# Films that contain aluminium: band gap, ionisation energy and electron affinity

Here we look at 9 films that contain aluminium. Their band gap, ionisation energy and electron affinity were calculated with PBE+D3, using GPAW 26.7.0, and are collected in the table. The crystal structures used here had been relaxed beforehand with PBE.

| crystal | crystal structure | film | band gap (eV) | ionisation energy (eV) | electron affinity (eV) |
|---|---|---|---|---|---|
| Al2O3(0001) | R-3c | 8.7 Å | 4.69 | 6.5 | 1.842 |
| Al2PN(11-20) | P3m1 | 3.5 Å | 2.63 | 5.7 | 3.069 |
| AlGaO3(0001) | R-3 | 17.9 Å | 3.50 | 6.6 | 3.119 |
| AlN(10-10) | P6_3/mmc | 5.7 Å | 1.78 | 5.0 | 3.237 |
| AlInSbP(11-20) | P3m1 | 8.5 Å | 0.96 | 4.7 | 3.772 |
| AlH3(11-20) | R-3c | 6.7 Å | 2.27 | 6.5 | 4.228 |
| AlGa2As2N(010) | Imm2 | 7.7 Å | 0.18 | 4.4 | 4.251 |
| AlGaSbP(11-20) | R3m | 6.2 Å | 0.18 | 5.1 | 4.870 |
| Al6As5P(010) | Cm | 6.0 Å | 0.40 | 5.4 | 5.039 |

Here the band gap and the electron affinity tend to move in opposite directions. Check Al6As5P(010) and AlGa2As2N(010) for yourself. Al6As5P(010) has the larger band gap (0.40 eV, against 0.18 eV for AlGa2As2N(010)), yet its electron affinity (5.039 eV) is larger than that of AlGa2As2N(010) (4.251 eV). Averaged over the 4 crystals that contain phosphorus, the band gap is 1.04 eV, against 2.48 eV for the remaining crystals.